For each of 10 crystals that contain indium, the table gives the static permittivity, volume per atom and maximum zone-centre phonon frequency without LO shift as calculated with r2SCAN in the unnamed plane-wave code.

| crystal | structure | static relative permittivity | volume per atom (Å³) | max. phonon at Γ, no LO shift (cm⁻¹) |
|---|---|---|---|---|
| YIn2N3 | P-3m1 | 37.1 | 13.273 | 580 |
| AlGa4InN6 | Cm | 10.1 | 11.828 | 708 |
| In2TeS | Pmn2_1 | 15.5 | 30.055 | 306 |
| ZnIn2Se4 | I-4 | 10.1 | 27.461 | 215 |
| Al11InO17 | P6_3/mmc | 14.5 | 10.691 | 1044 |
| In2O3 | Ia-3 | 10.5 | 13.101 | 620 |
| YSc2InN4 | R3m | 45.7 | 12.489 | 624 |
| Sc3AlInN5 | Cm | 42.4 | 11.041 | 661 |
| NbIn2SbO8 | Cm | 26.6 | 14.211 | 897 |
| InS | Pnnm | 13.6 | 24.853 | 338 |

Values of maximum zone-centre phonon frequency without LO shift range from 215 cm⁻¹ for ZnIn2Se4 to 1044 cm⁻¹ for Al11InO17. On the whole, the volume per atom falls as the maximum zone-centre phonon frequency without LO shift rises. For NbIn2SbO8 and YSc2InN4 the order is different: NbIn2SbO8 has the higher maximum zone-centre phonon frequency without LO shift (897 cm⁻¹ versus 624 cm⁻¹), while its volume per atom (14.211 Å³) is larger than that of YSc2InN4 (12.489 Å³). Of the entries, 3 contain oxygen. Their mean maximum zone-centre phonon frequency without LO shift is 854 cm⁻¹, compared with 490 cm⁻¹ for the others.